I calculated the elastic constant C44, longitudinal speed of sound and maximum zone-centre phonon frequency without LO shift of 8 crystals of two elements with PET-OMAD-S in UPET 0.3.1, and the table below lists the results.

| crystal | structure | C44 (GPa) | longitudinal speed of sound (km/s) | max. phonon at Γ, no LO shift (cm⁻¹) |
|---|---|---|---|---|
| WO3 | ReO3 type | 66.6 | 7.57 | 582 |
| RhTe2 | Pa-3 | 44.0 | 4.37 | 198 |
| Hg2Ir | P4/mmm | 68.8 | 3.51 | 187 |
| LiPd3 | Cu3Au type | 84.6 | 4.71 | 366 |
| TiPd3 | Cu3Au type | 117.0 | 5.49 | 210 |
| TaRu3 | Cu3Au type | 164.0 | 5.69 | 215 |
| YPt3 | Cu3Au type | 93.2 | 4.10 | 200 |
| VRh3 | Cu3Au type | 201.3 | 6.54 | 235 |

Where the maximum zone-centre phonon frequency without LO shift is higher, the longitudinal speed of sound is usually higher too. The rule is not strict. One exception is LiPd3: its maximum zone-centre phonon frequency without LO shift is higher than that of TaRu3 (366 cm⁻¹ against 215 cm⁻¹), yet its longitudinal speed of sound is lower (4.71 km/s against 5.69 km/s). The longitudinal speed of sound of WO3, 7.57 km/s, is the highest longitudinal speed of sound here, while that of Hg2Ir, 3.51 km/s, is the lowest longitudinal speed of sound.